## Maximum atomic spin moment, gap between filled and empty levels and maximum shift of a host atom across point defects in crystals that contain oxygen

This covers 14 point defects in crystals that contain oxygen. The maximum atomic spin moment, gap between filled and empty levels and maximum shift of a host atom in the table were all obtained from r2SCAN calculations in the unnamed code.

```json
[
  {"crystal": "KNbO3", "crystal structure": "P4mm", "defect": "K vacancy, cell of 29 atoms", "max. spin moment of an atom (μB)": 0.1, "gap between filled and empty levels (eV)": 0.00, "max. shift of a host atom (Å)": 0.055},
  {"crystal": "ZnAlInO4", "crystal structure": "R3m", "defect": "Zn vacancy, cell of 48 atoms", "max. spin moment of an atom (μB)": 0.3, "gap between filled and empty levels (eV)": 0.00, "max. shift of a host atom (Å)": 0.140},
  {"crystal": "Ba2ScTaO6", "crystal structure": "P4/mmm", "defect": "Ba vacancy, cell of 29 atoms", "max. spin moment of an atom (μB)": 0.3, "gap between filled and empty levels (eV)": 0.00, "max. shift of a host atom (Å)": 0.142},
  {"crystal": "Si3GeO8", "crystal structure": "P2/m", "defect": "Si vacancy (site 1 of 2), cell of 47 atoms", "max. spin moment of an atom (μB)": 0.5, "gap between filled and empty levels (eV)": 0.00, "max. shift of a host atom (Å)": 0.184},
  {"crystal": "K6Si2O7", "crystal structure": "P2_1/c", "defect": "H interstitial, cell of 31 atoms", "max. spin moment of an atom (μB)": 0.1, "gap between filled and empty levels (eV)": 0.49, "max. shift of a host atom (Å)": 0.220},
  {"crystal": "MgCuO3", "crystal structure": "R-3", "defect": "O vacancy, cell of 39 atoms", "max. spin moment of an atom (μB)": 0.7, "gap between filled and empty levels (eV)": 0.00, "max. shift of a host atom (Å)": 0.274},
  {"crystal": "MgNiO3", "crystal structure": "R-3", "defect": "H interstitial, cell of 41 atoms", "max. spin moment of an atom (μB)": 0.8, "gap between filled and empty levels (eV)": 1.03, "max. shift of a host atom (Å)": 0.359},
  {"crystal": "CaFeSeO", "crystal structure": "Pnma", "defect": "Ca vacancy, cell of 31 atoms", "max. spin moment of an atom (μB)": 3.5, "gap between filled and empty levels (eV)": 0.07, "max. shift of a host atom (Å)": 0.371},
  {"crystal": "LiLa2FeO6", "crystal structure": "R-3", "defect": "Fe-on-La antisite, cell of 40 atoms", "max. spin moment of an atom (μB)": 4.0, "gap between filled and empty levels (eV)": 1.25, "max. shift of a host atom (Å)": 0.499},
  {"crystal": "Si2GeO6", "crystal structure": "C2", "defect": "Cu interstitial, cell of 37 atoms", "max. spin moment of an atom (μB)": 0.3, "gap between filled and empty levels (eV)": 0.88, "max. shift of a host atom (Å)": 0.719},
  {"crystal": "CdSiSnO5", "crystal structure": "C2/c", "defect": "Si vacancy, cell of 47 atoms", "max. spin moment of an atom (μB)": 0.4, "gap between filled and empty levels (eV)": 0.19, "max. shift of a host atom (Å)": 0.727},
  {"crystal": "GeBi2O5", "crystal structure": "Cmc2_1", "defect": "F interstitial, cell of 33 atoms", "max. spin moment of an atom (μB)": 0.3, "gap between filled and empty levels (eV)": 0.38, "max. shift of a host atom (Å)": 0.863},
  {"crystal": "K3Ta2NbO9", "crystal structure": "P4/mmm", "defect": "F interstitial, cell of 31 atoms", "max. spin moment of an atom (μB)": 0.5, "gap between filled and empty levels (eV)": 1.94, "max. shift of a host atom (Å)": 1.222},
  {"crystal": "Mg2ZnHgO4", "crystal structure": "Amm2", "defect": "Zn vacancy, cell of 31 atoms", "max. spin moment of an atom (μB)": 0.3, "gap between filled and empty levels (eV)": 0.16, "max. shift of a host atom (Å)": 1.278}
]
```

The largest maximum shift of a host atom here belongs to the Zn vacancy in Mg2ZnHgO4, at 1.278 Å. The smallest maximum shift of a host atom belongs to the K vacancy in KNbO3, at 0.055 Å. Broadly, the crystals with a larger gap between filled and empty levels are the ones with a larger maximum shift of a host atom, though there are exceptions. It doesn't hold for the H interstitial in MgNiO3 and the Zn vacancy in Mg2ZnHgO4. With 1.03 eV against 0.16 eV, the H interstitial in MgNiO3 has the larger gap between filled and empty levels of the two, yet its maximum shift of a host atom (0.359 Å) is smaller than that of the Zn vacancy in Mg2ZnHgO4 (1.278 Å).